Values of band gaps in a set of crystals that contain tin

For 9 crystals that contain tin, the band gaps were calculated with PBE using GPAW, and the results are collected below. All calculations used structures relaxed beforehand with PBEsol. The listed mean atomic mass derives from composition alone, not from the calculations.

| crystal | mean atomic mass (u) | band gap (eV) |
|---|---|---|
| Sn2NO (R-3m) | 67 | 0.000 |
| Ni3Sn (Pmmn) | 74 | 0.000 |
| SnSe2 (rutile) | 92 | 0.000 |
| NiCuAgSn (Pm) | 87 | 0.000 |
| NbInSn2O6 (P4/mmm) | 54 | 1.135 |
| Ge2SnC3 (Imm2) | 50 | 1.360 |
| SnTeO4 (Pnma) | 52 | 1.548 |
| SrHfTiSnO6 (F-43m) | 53 | 2.369 |
| Li4SnO4 (P-1) | 23 | 2.655 |

In most cases, the larger the band gap, the lower the mean atomic mass. Compared with Ge2SnC3, SrHfTiSnO6 has a larger band gap (2.369 eV versus 1.360 eV) and yet a higher mean atomic mass (53 u versus 50 u). Band gaps from PBE are typically underestimated relative to measurement.